**Results for crystals of three elements: formation energies**

For 10 crystals of three elements, the formation energies were calculated with PBE using GPAW. The results are collected in the following table. Unlike the other columns, the mean atomic mass is derived from the formula alone and not from the calculations.

```
crystal               mean atomic mass (u)  formation energy (eV/atom)
Hf2CN (C2/m)                            96                     −1.3906
MnNi2Si (Heusler)                       50                     −0.3494
CoNi3B2 (C2)                            43                     −0.2578
KInRh (half-Heusler)                    86                      0.3327
ZnCu3O4 (Imm2)                          40                     −0.6034
TaMoAs2 (P2_1/m)                       107                     −0.3523
YPtBi (half-Heusler)                   164                     −1.0475
Cu3BrCl2 (Immm)                         57                     −0.2093
Y3TiO6 (R3)                             41                     −3.3077
CuAg2Sn (Heusler)                       99                      0.1023
```

The highest formation energy in the table belongs to KInRh (0.3327 eV/atom), whereas the lowest formation energy is found for Y3TiO6 (−3.3077 eV/atom). The formation energy and the mean atomic mass do not appear to be related in any systematic way for these crystals.